## Computed change in volume per atom and distance to the site's neighbours of point defects in crystals that contain cobalt

The table below lists the change in volume per atom and distance to the site's neighbours of 12 point defects in crystals that contain cobalt, all calculated with r2SCAN in VASP.

```json
[
  {"crystal": "Co2Ir", "crystal structure": "P-3m1", "defect": "25% Ni, −0.8% biaxial strain in the (0001) plane", "change in volume (%)": -1.595, "mean distance to neighbours (Å)": 2.5674},
  {"crystal": "Hf3Co2Si3", "crystal structure": "Cmcm", "defect": "16.7% Ti", "change in volume (%)": -1.467, "mean distance to neighbours (Å)": 2.9960},
  {"crystal": "FeCo2Ge", "crystal structure": "Heusler", "defect": "25% Ni", "change in volume (%)": -0.733, "mean distance to neighbours (Å)": 2.4583},
  {"crystal": "Cs2CoF6", "crystal structure": "Fm-3m", "defect": "Ni-doped, cell of 36 atoms", "change in volume (%)": -0.361, "mean distance to neighbours (Å)": 1.7887},
  {"crystal": "CoNi3B2", "crystal structure": "Fmm2", "defect": "25% Fe", "change in volume (%)": 0.630, "mean distance to neighbours (Å)": 2.4621},
  {"crystal": "CoNi2PtSi4", "crystal structure": "P2_1/m", "defect": "12.5% Zn", "change in volume (%)": 0.642, "mean distance to neighbours (Å)": 2.5397},
  {"crystal": "La2In8Co", "crystal structure": "P4/mmm", "defect": "6.25% Pb", "change in volume (%)": 0.675, "mean distance to neighbours (Å)": 3.3700},
  {"crystal": "CoCu2", "crystal structure": "I4/mmm", "defect": "25% Fe", "change in volume (%)": 1.042, "mean distance to neighbours (Å)": 2.5246},
  {"crystal": "Co3Ni3Pt2", "crystal structure": "P4mm", "defect": "16.7% Zn", "change in volume (%)": 1.200, "mean distance to neighbours (Å)": 2.6190},
  {"crystal": "CoP3", "crystal structure": "Im-3", "defect": "Pt-doped, cell of 32 atoms", "change in volume (%)": 2.383, "mean distance to neighbours (Å)": 2.3542},
  {"crystal": "TiCo2", "crystal structure": "cubic Laves", "defect": "25% Zr", "change in volume (%)": 3.203, "mean distance to neighbours (Å)": 2.8168},
  {"crystal": "CoSi2", "crystal structure": "fluorite", "defect": "Al-doped, cell of 24 atoms", "change in volume (%)": 3.672, "mean distance to neighbours (Å)": 2.4962}
]
```

Of the crystals in the table, Al-doped CoSi2 had the largest change in volume per atom, at 3.672 %, and Co2Ir with 25% Ni the smallest change in volume per atom, at −1.595 %. No clear connection between the change in volume per atom and the distance to the site's neighbours was found in this set.